## Table of formation energy, Debye temperature and volume per atom for crystals that contain bismuth

We calculate the formation energy, Debye temperature and volume per atom of 6 crystals that contain bismuth with PBEsol in the unnamed plane-wave code, and the table below gives the results. Unlike the other columns, the mean atomic mass follows directly from the formula.

```
crystal             formation energy (eV/atom)  mean atomic mass (u)  elastic Debye temperature (K)  volume per atom (Å³)
Cd2BiSbO6 (R3)                           −1.27                  65.2                          309.1                 13.63
CdBiO3 (R3)                              −1.06                  73.9                          280.1                 14.35
PtBi (NiAs type)                         −0.26                 202.0                          180.3                 22.62
In4BiAs3 (P-43m)                         −0.10                 111.6                          202.8                 30.45
In4Bi3As (P-43m)                          0.02                 145.1                          152.3                 35.30
InBi (zinc blende)                        0.05                 161.9                          141.5                 37.95
```

We see Debye temperature and formation energy move in opposite directions in most rows: a crystal with a higher Debye temperature usually has a lower formation energy. In4BiAs3 and PtBi go against this tendency: In4BiAs3 has the higher Debye temperature (202.8 K against 180.3 K), yet its formation energy is higher, −0.10 eV/atom against −0.26 eV/atom.

Averaged over the 3 crystals that contain indium, the Debye temperature is 165.5 K, against 256.5 K for the remaining crystals. InBi gives the lowest Debye temperature we find in this table, 141.5 K, while Cd2BiSbO6 gives the highest Debye temperature, 309.1 K.